# Crystals that contain oxygen: computed volume per atom, elastic constant C11, formation energy and Debye temperature

Listed here are the volume per atom, elastic constant C11, formation energy and Debye temperature of 10 crystals that contain oxygen. All values were obtained from SevenNet-0+D3(BJ) calculations run in SevenNet.

\begin{tabular}{lrrrr}
\hline
crystal & volume per atom (Å³) & C11 (GPa) & formation energy (eV/atom) & elastic Debye temperature (K) \\
\hline
Cd4SiSnO8 (F-43m) & 13.06 & 188.3 & -1.5524 & 338.7 \\
Zn2GeSnO6 (R3) & 10.88 & 292.3 & -1.6390 & 374.7 \\
TaCuO3 (R-3c) & 11.13 & 333.0 & -2.0280 & 394.9 \\
Li6PIO5 (F-43m) & 11.39 & 105.1 & -2.2103 & 466.3 \\
KLaSn2O6 (P4/mmm) & 13.57 & 252.9 & -2.2605 & 482.2 \\
Mg4ZnCdO6 (P-3m1) & 10.08 & 255.9 & -2.3062 & 588.1 \\
LiTaO2 (P6\_3/mmc) & 9.45 & 317.3 & -2.4214 & 375.6 \\
NaTi2BiO6 (Fm-3m) & 11.54 & 329.9 & -2.4525 & 549.6 \\
Ba2TiPbO6 (P4/mmm) & 14.43 & 238.4 & -2.5020 & 451.8 \\
NaCeTi2O6 (Fm-3m) & 11.56 & 347.4 & -3.0442 & 628.3 \\
\hline
\end{tabular}

The lowest Debye temperature is obtained for Cd4SiSnO8 (338.7 K) and the highest Debye temperature for NaCeTi2O6 (628.3 K). Debye temperature and formation energy run roughly against each other: the crystals with a higher Debye temperature mostly have a lower formation energy. A counterexample is given by Li6PIO5 and LiTaO2. Although Li6PIO5 has the higher Debye temperature (466.3 K against 375.6 K), a higher formation energy is obtained for it (-2.2103 eV/atom against -2.4214 eV/atom). Likewise, for Mg4ZnCdO6 and Ba2TiPbO6 the Debye temperature is higher for Mg4ZnCdO6 (588.1 K against 451.8 K), while the formation energy of Mg4ZnCdO6 is higher (-2.3062 eV/atom against -2.5020 eV/atom). Of the crystals listed, 3 contain titanium. Their mean Debye temperature is 543.2 K, against 431.5 K for the remainder. The formation energy of Zn2GeSnO6 (-1.6390 eV/atom) and that of LiTaO2 (-2.4214 eV/atom) differ clearly, even though their Debye temperature is almost the same (374.7 K and 375.6 K).